The table below lists densities for 14 crystals that contain cadmium, calculated with PBEsol+D3(BJ) in SIESTA 5.4.2. Mean atomic masses follow from the formulas alone and are not part of the computed results.

\begin{tabular}{lrrr}
\hline
crystal & structure & density (g/cm³) & mean atomic mass (u) \\
\hline
CdHg3S4 & R3m & 7.053 & 105 \\
CdAu2SnS4 & I-42m & 6.760 & 94 \\
Cd2HgS3 & P3m1 & 5.895 & 87 \\
ZnCd4Se5 & I-4m2 & 5.652 & 91 \\
MgCd5Te6 & Pm & 5.603 & 113 \\
CdH2O2 & P-3m1 & 5.261 & 29 \\
Cd4SeS3 & Cm & 5.144 & 78 \\
CdS & zinc blende & 4.947 & 72 \\
MgCdSe2 & P3m1 & 4.636 & 74 \\
ZnCdS2O8 & Amm2 & 4.507 & 31 \\
Cd3Br4F2 & I4/mmm & 4.446 & 77 \\
MgCd3S4 & P-43m & 4.260 & 61 \\
Cd2BrCl3 & P-6m2 & 3.822 & 69 \\
Mg3CdS4 & P-43m & 2.839 & 39 \\
\hline
\end{tabular}

Of all entries, CdHg3S4 has the highest density (7.053 g/cm³) and Mg3CdS4 the lowest (2.839 g/cm³). A higher density mostly goes together with a higher mean atomic mass in this table. An exception is found in CdH2O2 and Cd3Br4F2: the density of CdH2O2 is higher (5.261 g/cm³ against 4.446 g/cm³), but its mean atomic mass of 29 u is lower than the 77 u of Cd3Br4F2. Although the atoms of Cd3Br4F2 are heavier on average than those of CdH2O2, Cd3Br4F2 has the lower density. This follows from its volume per atom, 28.835 Å³, compared with 9.243 Å³ for CdH2O2. Density is mean atomic mass over volume per atom, and here the difference in volume is the larger effect. Another exception is found for ZnCdS2O8 and Cd2BrCl3. Although ZnCdS2O8 has the higher density (4.507 g/cm³, against 3.822 g/cm³ for Cd2BrCl3), its mean atomic mass of 31 u is lower than that of Cd2BrCl3, which is 69 u. Density is the mean atomic mass divided by the volume per atom. The atoms of Cd2BrCl3 are heavier than those of ZnCdS2O8, but each occupies 29.766 Å³, against 11.357 Å³. The larger volume per atom is therefore why Cd2BrCl3 is the less dense crystal. With a density of 4.507 g/cm³, ZnCdS2O8 is close to Cd3Br4F2 (4.446 g/cm³). The mean atomic mass of the two is nonetheless quite different, 31 u for ZnCdS2O8 and 77 u for Cd3Br4F2.